## Progress table: gap between filled and empty levels, maximum shift of a host atom, outward shift of the neighbours and defect formation energy of point defects in crystals that contain sulfur

So far I have finished 9 point defects in crystals that contain sulfur. The table shows their gap between filled and empty levels, maximum shift of a host atom, outward shift of the neighbours and defect formation energy, all calculated with PBE in VASP 6.6.1.

```
crystal,crystal structure,defect,gap between filled and empty levels (eV),max. shift of a host atom (Å),mean outward shift of neighbours (Å),defect formation energy (eV)
TiSn3Se2S6,Cm,"S-on-Se antisite (next to 3 Sn), cell of 24 atoms",0.340,0.02,-0.02,-0.023
Zn2SeS,R3m,"S-on-Se antisite, cell of 28 atoms",1.404,0.09,-0.09,-0.224
Cd6Se5S,P3m1,"S-on-Se antisite (site 4 of 5), cell of 36 atoms",0.573,0.10,-0.09,-0.011
ZnCd3SeS3,P3m1,"Se-on-S antisite (site 2 of 3), cell of 32 atoms",1.053,0.11,0.08,0.118
Na2SO4,Fddd,"S vacancy, cell of 27 atoms",1.800,0.20,-0.20,13.510
NaS2,I-42d,"Na vacancy (6-fold site), cell of 23 atoms",0.000,0.38,0.10,2.652
ZnGa4HgS8,C2,"S vacancy (site 2 of 4), cell of 27 atoms",1.580,0.44,-0.12,2.508
Zn6SeS5,P3m1,"S vacancy (site 5 of 5), cell of 35 atoms",1.531,0.53,-0.23,3.561
ZnCdSeS,P3m1,"Se vacancy (next to 4 Zn), cell of 35 atoms",0.899,0.91,-0.04,3.324
```

The outward shift of the neighbours ranges from -0.23 Å for the S vacancy in Zn6SeS5 to 0.10 Å for the Na vacancy in NaS2. As far as I can see, the gap between filled and empty levels tends to run against the outward shift of the neighbours: where the outward shift of the neighbours is larger, the gap between filled and empty levels is usually smaller. The trend fails for the Se-on-S antisite in ZnCd3SeS3 and the S-on-Se antisite in Cd6Se5S. The Se-on-S antisite in ZnCd3SeS3 leads in outward shift of the neighbours, 0.08 Å to -0.09 Å, and yet its gap between filled and empty levels of 1.053 eV is larger than the 0.573 eV of the S-on-Se antisite in Cd6Se5S.